Below are longitudinal speed of sound, Poisson's ratio and formation energy of 8 crystals of space group P3m1. The values come from MACE-MPA-0 calculations run in MACE 0.3.16.

| crystal | longitudinal speed of sound (km/s) | Poisson's ratio | formation energy (eV/atom) |
|---|---|---|---|
| MgZn4Cd3O8 | 5.1 | 0.373 | −1.52 |
| MgHfN2 | 5.8 | 0.324 | −1.43 |
| HfNbCrN3 | 6.5 | 0.319 | −1.08 |
| ZnBe3Se2S2 | 6.1 | 0.274 | −0.85 |
| NbVN | 6.4 | 0.405 | −0.84 |
| VCr2WN4 | 6.8 | 0.310 | −0.56 |
| Ga2PN | 4.9 | 0.273 | −0.21 |
| Si7Ge5 | 6.4 | 0.253 | 0.02 |

Of all entries, Si7Ge5 shows the highest formation energy (0.02 eV/atom) and MgZn4Cd3O8 the lowest (−1.52 eV/atom). Crystals with a higher Poisson's ratio mostly have a lower formation energy. Compare NbVN and MgHfN2: Poisson's ratio is 0.405 and 0.324, formation energy is −0.84 eV/atom and −1.43 eV/atom. So NbVN has the higher Poisson's ratio but the higher formation energy.